Results for crystals that contain tin: elastic constant C44 and mean nearest-neighbour distance

Below are 10 crystals that contain tin. Their elastic constant C44 and mean nearest-neighbour distance come from optB88-vdW calculations run in CP2K.

```
crystal                    C44 (GPa)  mean nearest-neighbour distance (Å)
Cs2SnI6 (Fm-3m)                 9.27                               3.2191
SnBiSbTe4 (R3m)                25.14                               3.1537
SnPbTeS (P4/mmm)               15.72                               3.1421
GeSn2Te2Se (P-3m1)             43.36                               3.0787
InSnPBr (R3m)                  11.42                               2.8916
Sn3Se5S (P3m1)                  9.34                               2.7560
SiSn (zinc blende)             46.34                               2.6408
GeSnN2 (R-3m)                  56.12                               2.3435
SnPbO3 (cubic perovskite)      81.78                               2.2445
SnC (zinc blende)             116.00                               2.2186
```

- The elastic constant C44 is highest for SnC (116.00 GPa) and lowest for Cs2SnI6 (9.27 GPa).
- Crystals with a higher elastic constant C44 mostly have a smaller mean nearest-neighbour distance, though not in every case.
- One case against the tendency: SnBiSbTe4 has an elastic constant C44 of 25.14 GPa and Sn3Se5S one of 9.34 GPa, but the mean nearest-neighbour distance of SnBiSbTe4 (3.1537 Å) is larger than that of Sn3Se5S (2.7560 Å).